Listed below are 9 point defects in crystals that contain oxygen with their change in volume per atom, density of states near the Fermi level and distance to the site's neighbours, all calculated with PBE using Quantum ESPRESSO.

```
crystal   crystal structure                      defect  change in volume (%)  DOS within 0.4 eV of the Fermi level (states/eV per atom)  mean distance to neighbours (Å)
CuOsO3                 R-3c  Au-doped, cell of 40 atoms                  1.48                                                      0.706                            2.136
CaCuO2               P4/mmm                    12.5% Ag                  2.00                                                      0.180                            2.067
LiCoO2               P4/mmm                     12.5% F                  2.39                                                      0.693                            2.076
NbO                   Pm-3m                    8.33% Sb                  2.66                                                      0.387                            2.290
RhO2               P4_2/mnm  Al-doped, cell of 24 atoms                 -1.68                                                      0.545                            1.916
Ag5Pb2O6              P-31m                      25% Al                 -6.65                                                      0.081                            1.994
TaNb3O8                Cmmm  Cl-doped, cell of 24 atoms                  3.93                                                      0.356                            2.518
RhRuO4               P2_1/c                    6.25% As                  4.01                                                      0.582                            2.155
TiIrO4                 Cmmm  Cl-doped, cell of 24 atoms                  3.36                                                      0.356                            2.364
```

The largest distance to the site's neighbours in the table belongs to Cl-doped TaNb3O8, at 2.518 Å, and the smallest to Al-doped RhO2, at 1.916 Å. In general, the change in volume per atom is larger where the distance to the site's neighbours is larger. An exception appears when Cl-doped TiIrO4 is compared with RhRuO4 with 6.25% As. With a distance to the site's neighbours of 2.364 Å against 2.155 Å, Cl-doped TiIrO4 has the larger distance to the site's neighbours, while its change in volume per atom (3.36 %) is smaller than that of RhRuO4 with 6.25% As (4.01 %).